The volume per atom and density below were calculated for 8 crystals of space group Imma with LDA, using VASP 6.6.1. Unlike the other columns, mean atomic mass is taken from the formula rather than calculated.

| crystal | volume per atom (Å³) | mean atomic mass (u) | density (g/cm³) |
|---|---|---|---|
| Sn | 26.36 | 118.7 | 7.477 |
| AgPtPb | 19.19 | 170.0 | 14.712 |
| MgAgPt | 17.30 | 109.1 | 10.473 |
| MgCuHg | 17.07 | 96.1 | 9.353 |
| MgH2 | 16.16 | 8.8 | 0.902 |
| MgCdPbO4 | 12.92 | 58.3 | 7.490 |
| AlAgH2CO5 | 9.46 | 22.9 | 4.019 |
| LiAlH2CO5 | 8.70 | 12.8 | 2.442 |

The density is mostly higher where the mean atomic mass is higher. Against this tendency, the mean atomic mass of Sn exceeds that of MgCuHg (118.7 u against 96.1 u), while its density is lower: 7.477 g/cm³ against 9.353 g/cm³. More room per atom makes Sn the less dense crystal: 26.36 Å³, against 17.07 Å³ for MgCuHg. That more than offsets its heavier atoms. The 3 crystals that contain hydrogen have a mean density of 2.454 g/cm³. The others average 9.901 g/cm³.